Table of maximum shift of a host atom, outward shift of the neighbours, density of states near the Fermi level and defect formation energy for point defects in crystals that contain selenium

The table lists the maximum shift of a host atom, outward shift of the neighbours, density of states near the Fermi level and defect formation energy of 8 point defects in crystals that contain selenium, calculated with PBE+D3(BJ) in the unnamed code.

```
crystal     crystal structure                                                                 defect  max. shift of a host atom (Å)  mean outward shift of neighbours (Å)  DOS within 0.4 eV of the Fermi level (states/eV per atom)  defect formation energy (eV)
HfSnSe2S2                P2/m  Se vacancy, +0.5% biaxial strain in the (100) plane, cell of 23 atoms                            0.4                                 0.156                                                      0.127                          1.19
Nb3VSe8                  P3m1                       V-on-Nb antisite (site 3 of 3), cell of 36 atoms                            0.1                                -0.067                                                      0.617                          0.56
TaMoSe2S2               P-6m2                                    Se-on-Mo antisite, cell of 24 atoms                            0.2                                 0.110                                                      0.519                          4.77
NbSn2Se2S4               P3m1                      S-on-Se antisite (next to 3 Nb), cell of 36 atoms                            0.1                                -0.051                                                      0.257                         -0.35
TiPtSe4                 P-3m1                             Se vacancy (site 2 of 4), cell of 35 atoms                            0.1                                -0.038                                                      0.337                          1.80
ZrTiTeSe3                  Pm                             Se vacancy (site 2 of 3), cell of 23 atoms                            0.4                                 0.330                                                      0.407                          2.39
TaMoSeS3                 P3m1                              S vacancy (site 2 of 3), cell of 23 atoms                            0.0                                -0.019                                                      0.419                          3.57
VWSe2S2                  P3m1                                     Se-on-W antisite, cell of 24 atoms                            0.2                                 0.089                                                      0.471                          5.39
```

The Se vacancy in ZrTiTeSe3 has the largest outward shift of the neighbours in the table, 0.330 Å, and the V-on-Nb antisite in Nb3VSe8 has the smallest outward shift of the neighbours, -0.067 Å. There is a tendency for the outward shift of the neighbours to be larger when the maximum shift of a host atom is larger. The tendency does not hold for the V-on-Nb antisite in Nb3VSe8 and the S vacancy in TaMoSeS3. Although the V-on-Nb antisite in Nb3VSe8 has a larger maximum shift of a host atom (0.1 Å against 0.0 Å), its outward shift of the neighbours of -0.067 Å is smaller than the -0.019 Å of the S vacancy in TaMoSeS3. All defects here are neutral, and their energies are for atoms exchanged with the pure elements.